# Calculated mean nearest-neighbour distance and formation energy of crystals that contain arsenic

Listed below are 11 crystals that contain arsenic with their mean nearest-neighbour distance and formation energy, as computed with MACE-MPA-0 in MACE. The mean atomic mass given in the table derives from the formula alone.

| crystal | structure | mean atomic mass (u) | mean nearest-neighbour distance (Å) | formation energy (eV/atom) |
|---|---|---|---|---|
| CaCdAsBr | P-6m2 | 77 | 2.786 | -0.9683 |
| Al2In2Sb3As | Amm2 | 90 | 2.651 | -0.1685 |
| In4SbAsP2 | Cm | 90 | 2.626 | -0.1774 |
| AlGa3Sb3As | Amm2 | 85 | 2.589 | -0.2054 |
| Ga3In2As5 | R3m | 81 | 2.525 | -0.2803 |
| AlGaIn2As3P | R3m | 73 | 2.515 | -0.3010 |
| CsYNi4As4 | C2/m | 76 | 2.499 | -0.5343 |
| BaNi2AsP | Cmme | 72 | 2.487 | -0.7239 |
| Al4GaSb2AsP2 | C2 | 56 | 2.470 | -0.3367 |
| AlNi2As | Pmn2_1 | 55 | 2.373 | -0.3961 |
| Al2BSbAs2 | Imm2 | 56 | 2.272 | -0.1140 |

CaCdAsBr has the largest mean nearest-neighbour distance in the table, 2.786 Å. The smallest value, 2.272 Å, belongs to Al2BSbAs2. The table shows a tendency for the mean atomic mass to rise with the mean nearest-neighbour distance. Contrary to this tendency, the mean atomic mass of CaCdAsBr (77 u) is lower than that of In4SbAsP2 (90 u), even though the mean nearest-neighbour distance of CaCdAsBr (2.786 Å) is larger than that of In4SbAsP2 (2.626 Å). BaNi2AsP and Al4GaSb2AsP2 differ little in mean nearest-neighbour distance, 2.487 Å compared with 2.470 Å, but considerably in mean atomic mass, 72 u compared with 56 u.